The table below lists the maximum atomic spin moment and density of states at the Fermi level of 8 crystals of two elements, calculated with PBE in FLEUR. You do not need a calculation for the mean atomic mass: it is determined by the formula alone.

```
crystal,structure,max. spin moment of an atom (μB),mean atomic mass (u),DOS at the Fermi level (states/eV per atom)
GdB6,Pm-3m,6.701,32,0.227
Ag2Ru,antifluorite,1.554,106,0.458
MnW,Cmmm,1.552,119,0.823
Ni2Ru,antifluorite,1.409,73,1.368
Cu2Ru,antifluorite,1.306,76,0.531
Co2Ru,antifluorite,0.970,73,1.165
VN,zinc blende,0.673,32,1.178
RhRu,CsCl type,0.355,102,2.122
```

The maximum atomic spin moment ranges from 0.355 μB for RhRu to 6.701 μB for GdB6. The density of states at the Fermi level and the maximum atomic spin moment tend to move in opposite directions in this table, although not every pair of crystals follows the pattern. Not every pair fits. Take Ni2Ru (density of states at the Fermi level 1.368 states/eV per atom, maximum atomic spin moment 1.409 μB) and Co2Ru (density of states at the Fermi level 1.165 states/eV per atom, maximum atomic spin moment 0.970 μB): Ni2Ru has the higher density of states at the Fermi level, yet its maximum atomic spin moment is larger.